Listed below are 8 films that contain arsenic with their electron affinity, ionisation energy and band gap. All values were calculated with PBE+D3 in GPAW. The calculations were done on structures that had previously been relaxed with PBEsol.

| crystal | crystal structure | film | electron affinity (eV) | ionisation energy (eV) | band gap (eV) |
|---|---|---|---|---|---|
| BiAsO4(001) | I4_1/a | 8.7 Å | 4.27 | 6.863 | 2.60 |
| Al3Ga2As3P2(010) | Cm | 4.0 Å | 3.72 | 5.610 | 1.89 |
| Mg2AsCl(11-20) | R3m | 4.4 Å | 3.63 | 5.436 | 1.81 |
| Hg2AsI(11-20) | R3m | 9.0 Å | 3.73 | 5.125 | 1.40 |
| MgSiAs2(110) | I-42d | 12.6 Å | 4.26 | 5.231 | 0.97 |
| AlAs(110) | zinc blende | 18.1 Å | 4.41 | 5.323 | 0.92 |
| Ga2AsP(110) | I-42d | 13.7 Å | 4.26 | 5.101 | 0.84 |
| AlInSbAs(11-20) | R3m | 6.5 Å | 4.54 | 4.792 | 0.25 |

The band gap and the ionisation energy broadly rise together: the crystals with a larger band gap mostly have a higher ionisation energy. Against this tendency, Hg2AsI(11-20) has a larger band gap than AlAs(110) (1.40 eV against 0.92 eV) and still a lower ionisation energy (5.125 eV against 5.323 eV). The ionisation energy ranges from 4.792 eV for AlInSbAs(11-20) to 6.863 eV for BiAsO4(001).